Mean nearest-neighbour distance, elastic constant C12, elastic constant C11 and elastic constant C13 computed for crystals of three elements

For 7 crystals of three elements, mean nearest-neighbour distance, elastic constant C12, elastic constant C11 and elastic constant C13 were calculated with PET-MAD-S 1.6 using UPET. The results are given below.

| crystal | structure | mean nearest-neighbour distance (Å) | C12 (GPa) | C11 (GPa) | C13 (GPa) |
|---|---|---|---|---|---|
| GaHgTe2 | I4/mcm | 2.831 | 42 | 14.12 | 20.28 |
| In2TeC | R3m | 2.369 | 33 | 113.02 | 28.63 |
| ZnPb3Te4 | R-3m | 3.138 | 45 | 45.39 | 31.69 |
| Co2IN | P-4m2 | 2.038 | 113 | 123.85 | 54.17 |
| NbGaS4 | R-3m | 2.553 | 63 | 147.14 | 56.16 |
| InAlN2 | P4/nmm | 2.037 | 58 | 437.30 | 135.63 |
| AlW3C2 | P6_3/mmc | 2.231 | 140 | 369.52 | 188.97 |

The largest mean nearest-neighbour distance in the table belongs to ZnPb3Te4 (3.138 Å), the smallest to InAlN2 (2.037 Å). Crystals with a larger mean nearest-neighbour distance mostly have a lower elastic constant C11. The tendency does not hold for ZnPb3Te4 compared with GaHgTe2. Although the mean nearest-neighbour distance of ZnPb3Te4 is larger (3.138 Å against 2.831 Å), its elastic constant C11, 45.39 GPa, is higher than the 14.12 GPa of GaHgTe2. Co2IN and InAlN2 have nearly the same mean nearest-neighbour distance (2.038 Å and 2.037 Å) but clearly different elastic constants C11 (123.85 GPa and 437.30 GPa).